Below are the mean nearest-neighbour distance, density of states near the Fermi level and density of 8 crystals that contain silicon. They were calculated with r2SCAN. The program was VASP. The formula of each crystal gives its mean atomic mass. No calculation is involved in that value.

\begin{tabular}{lrrrrr}
\hline
crystal & structure & mean atomic mass (u) & mean nearest-neighbour distance (Å) & DOS within 0.2 eV of the Fermi level (states/eV per atom) & density (g/cm³) \\
\hline
Pt4SiSn3 & Pm & 145.57 & 2.5766 & 0.25 & 13.0 \\
Hf4WSi5 & R-3m & 103.82 & 2.6196 & 0.21 & 9.4 \\
Ta3NbSi4 & Pmmm & 93.51 & 2.5863 & 0.36 & 9.9 \\
V2Co3PtSi2 & Pm & 66.24 & 2.3399 & 0.60 & 9.0 \\
GaCuSi & half-Heusler & 53.78 & 2.4851 & 0.24 & 5.7 \\
VMoSi3Ge & Amm2 & 50.63 & 2.5756 & 0.35 & 6.3 \\
Si5Ge2SnC2 & R3m & 42.84 & 2.1260 & 0.21 & 4.1 \\
Ti4AlSi3 & I4/mmm & 37.84 & 2.7387 & 0.51 & 4.3 \\
\hline
\end{tabular}

Knowing the density of states near the Fermi level of a crystal here says little about its mean nearest-neighbour distance.